Crystals of the Cu3Au type: density of states near the Fermi level and lattice parameter a

The table lists density of states near the Fermi level and lattice parameter a for 11 crystals of the Cu3Au type, calculated with PBE in VASP 6.6.1.

| crystal | DOS within 0.2 eV of the Fermi level (states/eV per atom) | a (Å) |
|---|---|---|
| TaMo3 | 1.54 | 4.060 |
| La3Tl | 1.49 | 5.083 |
| Hf3Ag | 1.47 | 4.366 |
| La3In | 1.47 | 5.078 |
| La3Al | 1.36 | 4.985 |
| La3Ga | 1.35 | 4.946 |
| CoCu3 | 1.06 | 3.610 |
| AgPt3 | 0.94 | 3.996 |
| GaPd3 | 0.90 | 3.923 |
| Co3Mo | 0.77 | 3.587 |
| TaIr3 | 0.37 | 3.924 |

Across the table, the density of states near the Fermi level ranges from 0.37 states/eV per atom for TaIr3 to 1.54 states/eV per atom for TaMo3. A higher density of states near the Fermi level mostly goes with a larger lattice parameter a in this set.

The tendency does not hold in every case. Compare TaMo3 and La3Al: the former has the higher density of states near the Fermi level (1.54 states/eV per atom against 1.36 states/eV per atom), but its lattice parameter a is smaller (4.060 Å against 4.985 Å). Splitting the table into the 4 crystals that contain lanthanum and the rest gives a mean density of states near the Fermi level of 1.42 states/eV per atom for the first group and 1.01 states/eV per atom for the second.